Table of films with (11-20) faces with their mean nearest-neighbour distance and work function

The table lists the mean nearest-neighbour distance and work function of 12 films with (11-20) faces, calculated with LDA in GPAW.

| crystal | crystal structure | film | mean nearest-neighbour distance (Å) | work function (eV) |
|---|---|---|---|---|
| VBC(11-20) | P-6m2 | 4.1 Å | 1.78 | 5.5 |
| ZrB2(11-20) | P6/mmm | 7.8 Å | 1.98 | 4.2 |
| Ge3C(11-20) | R3m | 5.4 Å | 2.07 | 4.9 |
| TaN(11-20) | WC type | 5.8 Å | 2.08 | 4.6 |
| HfTaC2(11-20) | R-3m | 6.3 Å | 2.09 | 4.0 |
| TaNbC2(11-20) | R-3m | 4.7 Å | 2.15 | 4.4 |
| Y3C2Br(11-20) | P-3m1 | 5.4 Å | 2.41 | 3.1 |
| ScCoTeSe(11-20) | P3m1 | 3.7 Å | 2.42 | 4.7 |
| ZnCu(11-20) | R-3m | 5.2 Å | 2.44 | 4.6 |
| Ag3Ge(11-20) | P-6m2 | 4.3 Å | 2.67 | 4.9 |
| LuAuGe(11-20) | P6_3mc | 4.3 Å | 2.71 | 4.5 |
| TlPb(11-20) | R-3m | 10.3 Å | 3.27 | 4.0 |

Of all entries, TlPb(11-20) has the largest mean nearest-neighbour distance, at 3.27 Å, and VBC(11-20) the smallest mean nearest-neighbour distance, at 1.78 Å. Knowing the work function of a crystal in this table tells us little about its mean nearest-neighbour distance.